The band gaps of 13 crystals that contain tellurium follow. They were calculated with GPAW 26.7.0, using PBE0@PBE. The crystal structures were relaxed beforehand with a different method, LDA. Mean atomic mass comes from the chemical formula alone, not from the calculations.

\begin{tabular}{lrr}
\hline
crystal & band gap (eV) & mean atomic mass (u) \\
\hline
Zn2CdTe3 (P3m1) & 2.6 & 104.33 \\
Zn5CdHg2Te8 (Pm) & 2.2 & 116.33 \\
ZnTe (wurtzite) & 3.2 & 96.49 \\
Ba2CaTeO6 (I4/m) & 6.2 & 53.83 \\
ZnCd5Te6 (P3m1) & 2.3 & 116.09 \\
ZnCd2Te2S (Imm2) & 2.1 & 96.24 \\
Zn6Te3SeS2 (Cm) & 2.8 & 76.51 \\
BeCdTeSe (Pmm2) & 2.6 & 82.00 \\
Cd6Te3SeS2 (Cm) & 2.1 & 100.03 \\
Na2Te (antifluorite) & 3.7 & 57.86 \\
Zn3BeCd4Te8 (Pm) & 2.7 & 104.72 \\
Tl2TeCl6 (Fm-3m) & 3.7 & 83.23 \\
In2CdTe4 (I-4) & 2.2 & 121.78 \\
\hline
\end{tabular}

Of the crystals listed, 8 contain cadmium. Mean band gap: 2.4 eV. Mean for the remainder: 3.9 eV. There is a negative tendency. Where the mean atomic mass is higher, the band gap is mostly smaller. Not every pair fits. For Zn3BeCd4Te8 the mean atomic mass is 104.72 u and the band gap is 2.7 eV. For ZnCd2Te2S they are 96.24 u and 2.1 eV. The band gap of Zn3BeCd4Te8 is larger, although its mean atomic mass is higher. ZnTe and BeCdTeSe form a further exception. With 96.49 u, ZnTe has a higher mean atomic mass than BeCdTeSe with 82.00 u. But the band gap of ZnTe is larger: 3.2 eV for ZnTe, 2.6 eV for BeCdTeSe.

The calculations describe each crystal but not its preparation. Some of these crystals are purely theoretical.